## A table of shear modulus, elastic constant C44 and volume per atom for crystals of two elements

For 15 crystals of two elements, the shear modulus, elastic constant C44 and volume per atom were calculated with revPBE. The calculations were done in GPAW. The table shows the results. The calculations did not produce the mean atomic mass. It was worked out from the formula.

| crystal | structure | mean atomic mass (u) | shear modulus (GPa) | C44 (GPa) | volume per atom (Å³) |
|---|---|---|---|---|---|
| PbTe | rock salt | 167.4 | 23 | 14.0 | 36.2 |
| MgTe | wurtzite | 76.0 | 12 | 10.9 | 35.3 |
| PbSe | rock salt | 143.1 | 26 | 17.2 | 30.7 |
| AlSb | wurtzite | 74.4 | 28 | 23.2 | 30.6 |
| InAs | zinc blende | 94.9 | 25 | 32.8 | 30.2 |
| ScBi | rock salt | 127.0 | 29 | 19.7 | 28.0 |
| PbS | rock salt | 119.6 | 29 | 20.1 | 27.7 |
| ScSb | rock salt | 83.4 | 34 | 23.0 | 26.0 |
| GaAs | zinc blende | 72.3 | 39 | 48.2 | 24.5 |
| SiGe | wurtzite | 50.4 | 54 | 44.0 | 22.4 |
| Mg2Pt | antifluorite | 81.2 | 25 | 22.0 | 21.1 |
| TiCo | CsCl type | 53.4 | 68 | 68.7 | 13.6 |
| MgO | wurtzite | 20.2 | 47 | 56.5 | 12.5 |
| AlN | zinc blende | 20.5 | 117 | 172.4 | 10.9 |
| ZnO | rock salt | 40.7 | 61 | 81.3 | 10.4 |

Crystals with a higher elastic constant C44 tend to have a higher shear modulus as well. This is a general trend and not a strict rule. One exception can be seen when InAs is compared with ScBi. InAs has the higher elastic constant C44, 32.8 GPa against 19.7 GPa. But its shear modulus is lower, 25 GPa against 29 GPa. The 3 crystals that have the zinc-blende structure have a mean shear modulus of 60 GPa. The other crystals have a mean shear modulus of 36 GPa. The table spans values of the shear modulus from 12 GPa to 117 GPa. The top value is found for AlN. The bottom value is found for MgTe. The series PbS 29 GPa, PbSe 26 GPa, PbTe 23 GPa follows one group of the periodic table downward. The shear modulus becomes smaller at every step.